Maximum shift of a host atom, density of states near the Fermi level and defect formation energy results for titanium vacancies

The following maximum shift of a host atom, density of states near the Fermi level and defect formation energy values were obtained from VASP calculations with PBEsol. The set comprised 9 titanium vacancies.

| crystal | crystal structure | defect | max. shift of a host atom (Å) | DOS within 0.4 eV of the Fermi level (states/eV per atom) | defect formation energy (eV) |
|---|---|---|---|---|---|
| TiCu4As2P2 | P4/mmm | Ti vacancy, cell of 35 atoms | 1.054 | 0.4 | 3.15 |
| ZrTiCN | P4/mmm | Ti vacancy, cell of 31 atoms | 0.189 | 0.2 | 4.78 |
| ZrTiSi4 | Amm2 | Ti vacancy, cell of 29 atoms | 0.154 | 0.3 | 2.98 |
| HfTi2CN2 | P3m1 | Ti vacancy (next to 3 C and 3 N), cell of 23 atoms | 0.107 | 0.3 | 6.03 |
| Ti5CN4 | C2/m | Ti vacancy (next to 2 C and 4 N), cell of 29 atoms | 0.098 | 0.3 | 4.85 |
| Ti4CN3 | Cmmm | Ti vacancy (next to 1 C and 5 N), cell of 31 atoms | 0.085 | 0.3 | 4.60 |
| TiNbC2 | P4/mmm | Ti vacancy, cell of 31 atoms | 0.078 | 0.3 | 6.89 |
| TiTa3C4 | P4/mmm | Ti vacancy, cell of 31 atoms | 0.074 | 0.3 | 6.03 |
| TiTa2NbC4 | R3m | Ti vacancy, cell of 31 atoms | 0.068 | 0.3 | 6.81 |

- A larger maximum shift of a host atom mostly went together with a lower defect formation energy.
- The Ti vacancy in HfTi2CN2 and the Ti vacancy in Ti4CN3 went against this trend. The Ti vacancy in HfTi2CN2 had the larger maximum shift of a host atom of the two (0.107 Å against 0.085 Å), yet its defect formation energy was higher: 6.03 eV against 4.60 eV.
- The defect formation energy ranged from 2.98 eV for the Ti vacancy in ZrTiSi4 to 6.89 eV for the Ti vacancy in TiNbC2.

All defects were neutral, and their energies referred to atoms exchanged with the pure elements.